**Calculated density, shear modulus and elastic constant C44 of crystals with the half-Heusler structure**

Below are the density, shear modulus and elastic constant C44 of 9 crystals with the half-Heusler structure. These were computed, not measured. We used PBEsol as run in GPAW. We did not calculate the mean atomic mass. We read it off the chemical formula.

```
crystal  density (g/cm³)  shear modulus (GPa)  mean atomic mass (u)  C44 (GPa)
LiAlSi               2.0                54.26                 20.67      58.98
BaMgGe               4.1                 8.63                 78.09       2.53
LiInSi               4.2                42.94                 49.95      47.88
NbFeAs               8.3               103.43                 74.56      99.55
YNiBi                9.1                55.99                118.86      47.20
YPdBi                9.2                42.78                134.77      43.80
HfCoSi               9.3                50.32                 88.50      39.06
HfPdSi               9.6                64.16                104.33      82.78
YPtBi               11.2                46.03                164.32      46.28
```

A higher shear modulus generally went with a higher elastic constant C44. This was a tendency, not a strict rule. HfCoSi went against this. Its shear modulus was higher than that of LiInSi (50.32 GPa against 42.94 GPa). Yet its elastic constant C44 was lower: 39.06 GPa against 47.88 GPa. The highest elastic constant C44 belonged to NbFeAs. It came to 99.55 GPa. The lowest belonged to BaMgGe, at 2.53 GPa.